## Calculated band gap, electron affinity and ionisation energy of sheets that contain sulfur

For 8 sheets that contain sulfur, the band gap, electron affinity and ionisation energy were calculated with SCAN, using VASP. The table collects the results. The structures used here come from an earlier relaxation with r2SCAN+D3(BJ).

| crystal | form | band gap (eV) | electron affinity (eV) | ionisation energy (eV) |
|---|---|---|---|---|
| Zr2PtSnS8 | single layer | 1.3 | 5.4 | 6.7 |
| Bi2S3 | parallel, S over S | 1.2 | 5.3 | 6.5 |
| HfPt2S6 | single layer | 1.9 | 4.6 | 6.5 |
| In2SeS | single layer | 2.1 | 4.3 | 6.4 |
| W2MoS6 | single layer | 1.8 | 4.2 | 6.0 |
| WS2 | single layer | 1.9 | 4.0 | 5.9 |
| Sb2S2O | single layer | 2.2 | 3.4 | 5.6 |
| Bi2Sb2Te5S | 2 layers | 0.5 | 4.5 | 5.1 |

In general, the electron affinity is larger where the ionisation energy is higher, though not in every case. W2MoS6 and Bi2Sb2Te5S go against the tendency. With 6.0 eV against 5.1 eV, the ionisation energy of W2MoS6 is higher, while its electron affinity, 4.2 eV, is smaller than that of Bi2Sb2Te5S, 4.5 eV. Zr2PtSnS8 has the highest ionisation energy in the table, 6.7 eV, and Bi2Sb2Te5S has the lowest, at 5.1 eV.